Calculations with PET-OMat-S, carried out in UPET, yielded the volume per atom, density and formation energy of the 9 crystals of space group Fm-3m shown in the table. The mean atomic mass is not a result of the calculations but follows from the chemical formula.

| crystal | volume per atom (Å³) | density (g/cm³) | mean atomic mass (u) | formation energy (eV/atom) |
|---|---|---|---|---|
| NaIn3 | 26.8 | 5.688 | 91.9 | -0.1042 |
| K3ErI6 | 51.1 | 3.397 | 104.6 | -1.4978 |
| Tl3SbBr6 | 41.4 | 4.873 | 121.4 | -0.8402 |
| Ti6AlTlN2 | 14.5 | 6.238 | 54.7 | -0.8773 |
| ZrC12 | 7.3 | 4.145 | 18.1 | 2.1439 |
| Cs2AuSbCl6 | 31.6 | 4.190 | 79.7 | -1.3494 |
| Cu3Si | 12.0 | 7.538 | 54.7 | -0.0078 |
| K2NaAlH6 | 13.4 | 1.663 | 13.4 | -0.2695 |
| Ga6Mo | 17.2 | 7.095 | 73.5 | 0.0205 |

In most cases, the mean atomic mass is higher where the volume per atom is larger. The tendency is not followed by K3ErI6 and Tl3SbBr6. Although the volume per atom of K3ErI6 is larger (51.1 Å³ against 41.4 Å³), its mean atomic mass is lower than that of Tl3SbBr6 (104.6 u against 121.4 u). Among the crystals listed, K3ErI6 has the largest volume per atom, at 51.1 Å³, and ZrC12 the smallest, at 7.3 Å³.